Density and volume per atom of crystals that contain strontium

Density and volume per atom, calculated with PBEsol+D3(BJ) in GPAW, for 16 crystals that contain strontium. Values are below. Mean atomic mass was taken from the chemical formula. No calculation involved.

```json
[
  {"crystal": "SrCaAsCl (Pmmm)", "mean atomic mass (u)": 59.52, "density (g/cm³)": 3.8, "volume per atom (Å³)": 26.31},
  {"crystal": "SrS (rock salt)", "mean atomic mass (u)": 59.84, "density (g/cm³)": 3.9, "volume per atom (Å³)": 25.73},
  {"crystal": "SrLiO2 (P4/mmm)", "mean atomic mass (u)": 31.64, "density (g/cm³)": 4.1, "volume per atom (Å³)": 12.79},
  {"crystal": "Sr4TeS3 (Pm-3m)", "mean atomic mass (u)": 71.78, "density (g/cm³)": 4.2, "volume per atom (Å³)": 28.15},
  {"crystal": "SrF2 (fluorite)", "mean atomic mass (u)": 41.87, "density (g/cm³)": 4.4, "volume per atom (Å³)": 15.64},
  {"crystal": "SrN2 (I4/mmm)", "mean atomic mass (u)": 38.54, "density (g/cm³)": 4.5, "volume per atom (Å³)": 14.38},
  {"crystal": "Sr2TeS (P4/mmm)", "mean atomic mass (u)": 83.72, "density (g/cm³)": 4.6, "volume per atom (Å³)": 30.41},
  {"crystal": "SrPbAsI (Pmm2)", "mean atomic mass (u)": 124.16, "density (g/cm³)": 4.8, "volume per atom (Å³)": 43.17},
  {"crystal": "SrGa2 (P6/mmm)", "mean atomic mass (u)": 75.69, "density (g/cm³)": 5.2, "volume per atom (Å³)": 24.24},
  {"crystal": "SrTe (rock salt)", "mean atomic mass (u)": 107.61, "density (g/cm³)": 5.2, "volume per atom (Å³)": 34.46},
  {"crystal": "SrO (rock salt)", "mean atomic mass (u)": 51.81, "density (g/cm³)": 5.2, "volume per atom (Å³)": 16.45},
  {"crystal": "SrCuO2 (P4/mmm)", "mean atomic mass (u)": 45.79, "density (g/cm³)": 6.0, "volume per atom (Å³)": 12.70},
  {"crystal": "SrAgO2 (P4/mmm)", "mean atomic mass (u)": 56.87, "density (g/cm³)": 6.7, "volume per atom (Å³)": 14.12},
  {"crystal": "SrZn5 (P6/mmm)", "mean atomic mass (u)": 69.09, "density (g/cm³)": 6.8, "volume per atom (Å³)": 16.94},
  {"crystal": "SrHg (CsCl type)", "mean atomic mass (u)": 144.11, "density (g/cm³)": 8.4, "volume per atom (Å³)": 28.62},
  {"crystal": "BaSr2Hg3 (P-3m1)", "mean atomic mass (u)": 152.39, "density (g/cm³)": 8.5, "volume per atom (Å³)": 29.93}
]
```

For volume per atom, SrPbAsI is at the top with 43.17 Å³ and SrCuO2 at the bottom with 12.70 Å³. Mean atomic mass and volume per atom tend to rise together here. There are exceptions. One case that does not fit: SrGa2 against SrCaAsCl. The mean atomic mass of SrGa2 is higher (75.69 u against 59.52 u). Its volume per atom is smaller (24.24 Å³ against 26.31 Å³). Of these crystals, 4 contain oxygen. Their volumes per atom average 14.01 Å³, against 26.50 Å³ for the others.